**Table of electron affinity, surface energy, ionisation energy and minimum direct gap for films that contain tin**

Calculations with PBEsol in the unnamed plane-wave code give the electron affinity, surface energy, ionisation energy and minimum direct gap of 11 films that contain tin. The table collects the results.

\begin{tabular}{lrrrrrr}
\hline
crystal & crystal structure & film & electron affinity (eV) & surface energy (J/m²) & ionisation energy (eV) & minimum direct gap (eV) \\
\hline
SnSiO4(110) & C222\_1 & 5.1 Å & 5.5 & 0.38 & 8.3 & 2.961 \\
ZnSnF6(10-10) & R-3 & 6.0 Å & 6.1 & 0.49 & 8.7 & 2.518 \\
Mg2SnS3(010) & Immm & 8.2 Å & 3.4 & 0.32 & 4.4 & 1.203 \\
ZnSnSbAs(11-20) & R3m & 4.3 Å & 4.3 & 0.46 & 4.9 & 0.978 \\
Cd2SiSnP4(100) & I-4 & 11.5 Å & 4.2 & 0.83 & 5.1 & 0.870 \\
PbSnS2(10-10) & R-3m & 7.1 Å & 4.2 & 0.34 & 5.0 & 0.834 \\
GeSnSeS(11-20) & R3m & 8.0 Å & 4.0 & 0.27 & 4.7 & 0.825 \\
BeSnP2(110) & I-42d & 9.5 Å & 4.9 & 1.01 & 5.2 & 0.701 \\
Ge3Sn3Te3SeS2(010) & Cm & 6.2 Å & 4.1 & 0.41 & 4.5 & 0.553 \\
GeSnTe2(11-20) & R3m & 8.6 Å & 4.1 & 0.31 & 4.5 & 0.541 \\
Sn2Pb3Te4Se(100) & I4mm & 8.9 Å & 4.1 & 0.30 & 4.5 & 0.476 \\
\hline
\end{tabular}

Crystals with a higher surface energy tend to have a larger electron affinity as well. The rule is not strict. Cd2SiSnP4(100) is an exception. Its surface energy is higher than that of SnSiO4(110) (0.83 J/m² against 0.38 J/m²). Yet its electron affinity, 4.2 eV, is smaller than that of SnSiO4(110), 5.5 eV. The mean surface energy is 0.34 J/m² among the 4 crystals that contain sulfur. It is 0.54 J/m² among all other entries.